Crystals of space group P-43m: calculated mean nearest-neighbour distance and formation energy

This table gives mean nearest-neighbour distance and formation energy for 8 crystals of space group P-43m. The values are not measured. They were calculated with PET-OMat-S+D3(BJ), using UPET. The column with the mean atomic mass was not calculated. It is obtained from the formula of each crystal.

| crystal | mean nearest-neighbour distance (Å) | formation energy (eV/atom) | mean atomic mass (u) |
|---|---|---|---|
| GaIn3N4 | 2.05 | −0.16 | 58.8 |
| Ga4As3P | 2.41 | −0.31 | 66.8 |
| Al4Sb3As | 2.56 | −0.13 | 68.5 |
| In4AsP3 | 2.57 | −0.18 | 78.4 |
| Mg3HgSe4 | 2.58 | −0.95 | 73.7 |
| TaCu3Te4 | 2.59 | −0.17 | 110.2 |
| In4As3P | 2.60 | −0.17 | 89.4 |
| Hg4TeS3 | 2.61 | −0.15 | 128.3 |

In general, the mean nearest-neighbour distance is larger where the mean atomic mass is higher, although there are exceptions. Compare In4AsP3 and Mg3HgSe4. In4AsP3 has the higher mean atomic mass, 78.4 u against 73.7 u. Its mean nearest-neighbour distance, however, is smaller: 2.57 Å against 2.58 Å. The largest mean nearest-neighbour distance in the table belongs to Hg4TeS3 (2.61 Å), and the smallest to GaIn3N4 (2.05 Å).